### Fermi velocity and mean nearest-neighbour distance of crystals of space group P6/mmm

For 8 crystals of space group P6/mmm, we calculated the Fermi velocity and mean nearest-neighbour distance using SCAN as implemented in VASP, and the results are collected here.

```json
[
  {"crystal": "Ti", "mean Fermi velocity (×10⁵ m/s)": 2.16, "mean nearest-neighbour distance (Å)": 2.6999},
  {"crystal": "Zr", "mean Fermi velocity (×10⁵ m/s)": 3.40, "mean nearest-neighbour distance (Å)": 2.9846},
  {"crystal": "TaGa2", "mean Fermi velocity (×10⁵ m/s)": 4.73, "mean nearest-neighbour distance (Å)": 2.6232},
  {"crystal": "Ta", "mean Fermi velocity (×10⁵ m/s)": 5.10, "mean nearest-neighbour distance (Å)": 2.6849},
  {"crystal": "TiC2", "mean Fermi velocity (×10⁵ m/s)": 5.64, "mean nearest-neighbour distance (Å)": 1.8477},
  {"crystal": "ScB2", "mean Fermi velocity (×10⁵ m/s)": 6.28, "mean nearest-neighbour distance (Å)": 2.0478},
  {"crystal": "HfSi2", "mean Fermi velocity (×10⁵ m/s)": 7.95, "mean nearest-neighbour distance (Å)": 2.4997},
  {"crystal": "NbB2", "mean Fermi velocity (×10⁵ m/s)": 8.59, "mean nearest-neighbour distance (Å)": 2.0036}
]
```

The mean nearest-neighbour distance is largest for Zr (2.9846 Å) and smallest for TiC2 (1.8477 Å). The Fermi velocity and the mean nearest-neighbour distance broadly move in opposite directions: where the Fermi velocity is higher, the mean nearest-neighbour distance is mostly smaller. Compare HfSi2 and TiC2: the Fermi velocity is higher for HfSi2 (7.95 ×10⁵ m/s against 5.64 ×10⁵ m/s), while the mean nearest-neighbour distance of HfSi2 is larger (2.4997 Å against 1.8477 Å).